## The calculated band gaps of a set of crystals of space group Pmm2

Using HSE03 in VASP 6.6.1, we calculated the band gaps of 10 crystals of space group Pmm2, and the results are collected in the table below. The structures used here come from an earlier relaxation with PBEsol, a different method from the one used for the values. Mean atomic masses come straight from the formulae rather than from the calculations.

```
crystal,band gap (eV),mean atomic mass (u)
GaInSbP,0.24,84
ScTaPb2O6,3.49,74
Al2In2SbAsP2,1.27,68
Mg4Te2SeS,2.45,58
Zn4TeSe2S,1.98,72
InCuSn2O6,0.00,51
BaTi2PbO6,2.79,54
Al4SbAsP2,1.02,46
GaTlAsP,0.00,95
GaInAsP,0.98,73
```

ScTaPb2O6 (74 u) and GaInAsP (73 u) are a near match in mean atomic mass. In band gap, however, they stand well apart, at 3.49 eV and 0.98 eV. The mean atomic mass and the band gap show no clear relation to each other here. If the table is split in two, the 3 crystals that contain gallium average 0.41 eV in band gap, while the remaining ones average 1.86 eV.